### Data on crystals of three elements: density and volume per atom

Calculations with rev-vdW-DF2 in VASP provided the density and volume per atom for the 10 crystals of three elements in the following table. Unlike the other columns, the mean atomic mass follows from the formula alone and was not calculated.

```
crystal   structure  density (g/cm³)  volume per atom (Å³)  mean atomic mass (u)
Sn2AsF       Pmn2_1             5.42                 25.36                    83
Sn2SeS           Cm             5.55                 26.05                    87
LuSBr          Pmmn             5.78                 27.50                    96
PdSeS        Pca2_1             5.96                 20.21                    72
Sb4TeSe5         Cm             5.97                 28.06                   101
Zr3NbC4       Pm-3m             6.92                 12.44                    52
TiMo3Te8      P-6m2             7.30                 25.70                   113
MnRuP2       P2_1/m             7.32                 12.37                    54
Hg2SeS       P2_1/m             8.16                 26.05                   128
WMoN2      P6_3/mmc            12.67                 10.08                    77
```

Where the volume per atom is larger, the mean atomic mass is in most cases higher too. One case against the tendency: LuSBr, with a larger volume per atom than TiMo3Te8 (27.50 Å³ against 25.70 Å³), has a mean atomic mass of 96 u, which is lower than the 113 u of TiMo3Te8. A mean volume per atom of 25.09 Å³ holds for the 4 crystals that contain selenium, against 18.91 Å³ for all others.